Table of maximum shift of a host atom and density of states near the Fermi level for nitrogen interstitials

The table lists the maximum shift of a host atom and density of states near the Fermi level of 13 nitrogen interstitials, calculated with PBEsol in Quantum ESPRESSO 7.5.

| crystal | crystal structure | defect | max. shift of a host atom (Å) | DOS within 0.4 eV of the Fermi level (states/eV per atom) |
|---|---|---|---|---|
| NbN | WC type | N interstitial, cell of 37 atoms | 0.684 | 0.2 |
| ZrN | NiAs type | N interstitial, cell of 37 atoms | 0.653 | 0.3 |
| PdPtSiGe | Pmn2_1 | N interstitial, cell of 33 atoms | 0.590 | 0.3 |
| HfTi2CN2 | P-3m1 | N interstitial, cell of 25 atoms | 0.205 | 0.3 |
| LaAl3Au | I4mm | N interstitial, cell of 26 atoms | 0.275 | 0.3 |
| Ti2CO | R-3m | N interstitial, cell of 29 atoms | 1.850 | 0.3 |
| HfTiN2 | P4/mmm | N interstitial, cell of 33 atoms | 0.672 | 0.4 |
| Si | I4_1/amd | N interstitial, cell of 33 atoms | 0.419 | 0.4 |
| AuPt | R-3m | N interstitial, cell of 33 atoms | 0.236 | 0.6 |
| Ti6SeS5 | P-6m2 | N interstitial, cell of 37 atoms | 0.512 | 0.6 |
| Co | fcc | N interstitial, cell of 28 atoms | 0.083 | 1.1 |
| MnCoNi6 | P4/mmm | N interstitial, cell of 33 atoms | 0.098 | 1.2 |
| Ni | fcc | N interstitial, cell of 28 atoms | 0.075 | 1.5 |

No crystal in the table exceeds the maximum shift of a host atom of the N interstitial in Ti2CO (1.850 Å), and none falls below that of the N interstitial in Ni (0.075 Å). The maximum shift of a host atom and the density of states near the Fermi level tend to move in opposite directions across the table. A counterexample is the N interstitial in Ti6SeS5, whose maximum shift of a host atom of 0.512 Å is larger than the 0.205 Å of the N interstitial in HfTi2CN2, while its density of states near the Fermi level, 0.6 states/eV per atom, is higher than the 0.3 states/eV per atom found for the N interstitial in HfTi2CN2. A further exception is the N interstitial in HfTiN2. Its maximum shift of a host atom of 0.672 Å is larger than that of the N interstitial in LaAl3Au (0.275 Å), yet its density of states near the Fermi level of 0.4 states/eV per atom is higher than the 0.3 states/eV per atom of the N interstitial in LaAl3Au. Averaged over the 4 crystals that contain titanium, the maximum shift of a host atom is 0.810 Å, against 0.346 Å for the rest.